### Computed band gaps for selected crystals of space group Fmm2

For this exercise, the band gaps of 7 crystals of space group Fmm2 were calculated with r2SCAN+rVV10, using VASP 6.6.1, and collected in the table below. The calculations started from structures that had been relaxed with r2SCAN+D3(BJ). The mean atomic mass in the table was not a result of the calculations but followed directly from the formula.

| crystal | band gap (eV) | mean atomic mass (u) |
|---|---|---|
| AlB7N8 | 4.262 | 13.4 |
| AlB6N7 | 3.672 | 13.6 |
| InB6N7 | 3.353 | 19.8 |
| ScB6N7 | 2.033 | 14.8 |
| AlB7P8 | 0.771 | 21.9 |
| AlB7As8 | 0.655 | 43.9 |
| B6SbN7 | 0.000 | 20.3 |

As a rule, though not without exceptions, the crystals with the higher mean atomic mass were those with the smaller band gap. For InB6N7 compared with ScB6N7, the tendency was reversed. The mean atomic mass was 19.8 u against 14.8 u, while the band gap was 3.353 eV against 2.033 eV, so InB6N7 had the higher mean atomic mass and still the larger band gap.